Defect formation energy, outward shift of the neighbours and maximum shift of a host atom of tin vacancies in crystals that contain tin

The table lists defect formation energy, outward shift of the neighbours and maximum shift of a host atom for 16 tin vacancies in crystals that contain tin. All values were calculated with SevenNet-0 in SevenNet.

| crystal | crystal structure | defect | defect formation energy (eV) | mean outward shift of neighbours (Å) | max. shift of a host atom (Å) |
|---|---|---|---|---|---|
| SnPb2S3 | P-3m1 | Sn vacancy, cell of 23 atoms | 1.00 | 0.06 | 0.081 |
| TiSn3SeS7 | – | Sn vacancy (next to 5 S and 1 Se), sheet, cell of 35 atoms | 2.93 | 0.00 | 1.120 |
| Si2Ge3Sn | P3m1 | Sn vacancy, cell of 23 atoms | 0.87 | -0.40 | 0.461 |
| Ge4SnC3 | P3m1 | Sn vacancy, cell of 31 atoms | 2.54 | -0.03 | 0.244 |
| ScAgSn | P-62m | Sn vacancy (next to 6 Ag and 3 Sc), cell of 26 atoms | 1.15 | -0.34 | 0.683 |
| K2SnO3 | Pnma | Sn vacancy, cell of 23 atoms | 7.83 | 0.56 | 1.835 |
| Ge3Sn | P6_3mc | Sn vacancy, cell of 31 atoms | 1.15 | -0.41 | 0.445 |
| Si2Sn3 | R-3m | Sn vacancy (site 3 of 3), cell of 29 atoms | 0.66 | -0.48 | 0.518 |
| Sn2SO3 | R-3m | Sn vacancy (6-fold site), cell of 23 atoms | 7.34 | 0.34 | 0.353 |
| SiGe2Sn | R3m | Sn vacancy, cell of 27 atoms | 0.81 | -0.43 | 0.540 |
| Nb3Sn | Pm-3n | Sn vacancy, cell of 31 atoms | 3.63 | -0.03 | 0.062 |
| Si3Sn2C5 | Cm | Sn vacancy (site 1 of 2), cell of 29 atoms | 5.29 | 0.05 | 0.149 |
| Si2Ge13Sn | P3m1 | Sn vacancy, cell of 63 atoms | 0.70 | -0.45 | 0.469 |
| Ge2Sn | P3m1 | Sn vacancy (site 2 of 2), cell of 23 atoms | 0.90 | -0.75 | 2.376 |
| SiGeSn2 | R3m | Sn vacancy (next to 1 Si and 3 Sn), cell of 27 atoms | -0.05 | -0.34 | 0.603 |
| Ge7Sn | P3m1 | Sn vacancy, cell of 31 atoms | 1.11 | -0.42 | 0.433 |

The defect formation energy and the outward shift of the neighbours tend to rise together. Crystals with a higher defect formation energy mostly have a larger outward shift of the neighbours. Not every pair fits. For the Sn vacancy in Ge2Sn, the defect formation energy is 0.90 eV, higher than the -0.05 eV of the Sn vacancy in SiGeSn2. Its outward shift of the neighbours of -0.75 Å is smaller than the -0.34 Å of the Sn vacancy in SiGeSn2.

The outward shift of the neighbours spans from -0.75 Å for the Sn vacancy in Ge2Sn to 0.56 Å for the Sn vacancy in K2SnO3. The 8 crystals that contain germanium have a mean outward shift of the neighbours of -0.40 Å. The others average 0.02 Å. The defects carry no charge. The energies assume atoms are exchanged with the pure elements.